### Calculation of elastic constant C13, elastic constant C44 and volume per atom for crystals of space group P-3m1 that contain iridium

The table lists the elastic constant C13, elastic constant C44 and volume per atom of 14 crystals of space group P-3m1 that contain iridium, as calculated at the PET-OMat-S level with UPET.

\begin{tabular}{lrrr}
\hline
crystal & C13 (GPa) & C44 (GPa) & volume per atom (Å³) \\
\hline
TlIr2Si2 & 167.3 & 42.4 & 17.427 \\
CoIr2Si6 & 161.6 & 58.0 & 14.715 \\
NiIr2Si6 & 148.6 & 39.0 & 14.902 \\
Pd3Ir & 129.1 & 41.0 & 15.039 \\
Co2IrSi6 & 123.4 & 59.9 & 13.806 \\
Al6Co2NiIr3 & 115.3 & 47.3 & 12.884 \\
Co3Ni2Ir & 113.8 & 91.6 & 11.747 \\
Al6Co2AgIr3 & 111.2 & 48.4 & 13.539 \\
TlIr2Ge2 & 104.0 & 31.8 & 18.818 \\
TlIr2Sn2 & 104.0 & 45.8 & 20.920 \\
Co6Ir & 91.8 & 84.9 & 11.589 \\
TlIr2Pb2 & 86.3 & 30.4 & 22.604 \\
LiIrS2 & 38.9 & 23.9 & 16.102 \\
KIrS2 & 35.8 & 28.4 & 20.773 \\
\hline
\end{tabular}

The volume per atom ranges from 11.589 Å³ for Co6Ir to 22.604 Å³ for TlIr2Pb2. The volume per atom and the elastic constant C44 are found to change in opposite directions in most cases. TlIr2Sn2 goes against this: its volume per atom is larger than that of LiIrS2 (20.920 Å³ against 16.102 Å³), yet its elastic constant C44 is higher (45.8 GPa against 23.9 GPa). A further exception is observed for TlIr2Si2 and NiIr2Si6: the volume per atom of TlIr2Si2 is larger (17.427 Å³ against 14.902 Å³), but its elastic constant C44 is higher than that of NiIr2Si6 (42.4 GPa against 39.0 GPa). When the crystals are divided according to whether they contain thallium, mean volumes per atom of 19.942 Å³ (for the 4 that do) and 14.510 Å³ (for the others) are found. Along the series TlIr2Si2 17.427 Å³, TlIr2Ge2 18.818 Å³, TlIr2Sn2 20.920 Å³, TlIr2Pb2 22.604 Å³, obtained by replacing one element with its heavier group homologues, a steady rise in the volume per atom is observed.